# Crystals of space group C222 that contain phosphorus: lattice parameter a, lattice parameter b and band gap

Here we collect 7 crystals of space group C222 that contain phosphorus. For each, the lattice parameter a, lattice parameter b and band gap were calculated with PBEsol, using the unnamed code.

| crystal | a (Å) | b (Å) | band gap (eV) |
|---|---|---|---|
| AlGa2In3P6 | 5.650 | 16.942 | 1.15 |
| Al2Ga4As5P | 5.628 | 16.881 | 1.05 |
| AlGaInP3 | 5.586 | 16.835 | 1.42 |
| Ga2InP3 | 5.580 | 16.733 | 1.12 |
| Al5InP6 | 5.535 | 16.592 | 1.49 |
| AlGa5P6 | 5.445 | 16.332 | 1.47 |
| Al2Ga4P3N3 | 4.980 | 14.585 | 0.91 |

For the lattice parameter a, the two extremes are AlGa2In3P6, at 5.650 Å, and Al2Ga4P3N3, at 4.980 Å. Ordering by lattice parameter b and ordering by lattice parameter a give the same sequence of crystals here, with no exceptions.